We calculated the Debye temperature, elastic constant C13 and formation energy of 6 crystals of space group R3m with PET-MAD-S 1.6+D3(BJ), using UPET 0.3.1, and the results are collected in the following table. Unlike the other columns, the mean atomic mass is determined by the formula alone and is not a result of the calculations.

```json
[
  {"crystal": "AlGa4Sb5", "mean atomic mass (u)": 91.5, "elastic Debye temperature (K)": 249.23, "C13 (GPa)": 27.09, "formation energy (eV/atom)": -0.22},
  {"crystal": "ZnInAsSe", "mean atomic mass (u)": 83.5, "elastic Debye temperature (K)": 243.40, "C13 (GPa)": 34.98, "formation energy (eV/atom)": -0.56},
  {"crystal": "AlGa4As5", "mean atomic mass (u)": 68.0, "elastic Debye temperature (K)": 334.12, "C13 (GPa)": 31.34, "formation energy (eV/atom)": -0.47},
  {"crystal": "GaIn4N5", "mean atomic mass (u)": 59.9, "elastic Debye temperature (K)": 397.28, "C13 (GPa)": 88.52, "formation energy (eV/atom)": -0.22},
  {"crystal": "AlGa4P5", "mean atomic mass (u)": 46.1, "elastic Debye temperature (K)": 438.54, "C13 (GPa)": 38.35, "formation energy (eV/atom)": -0.56},
  {"crystal": "AlGa4N5", "mean atomic mass (u)": 37.6, "elastic Debye temperature (K)": 671.51, "C13 (GPa)": 83.11, "formation energy (eV/atom)": -0.91}
]
```

For most of the crystals, a higher Debye temperature goes together with a lower mean atomic mass. Not all crystals follow this pattern. The Debye temperature is higher for AlGa4Sb5 (249.23 K) than for ZnInAsSe (243.40 K), whereas the mean atomic mass of AlGa4Sb5 (91.5 u) is higher than that of ZnInAsSe (83.5 u).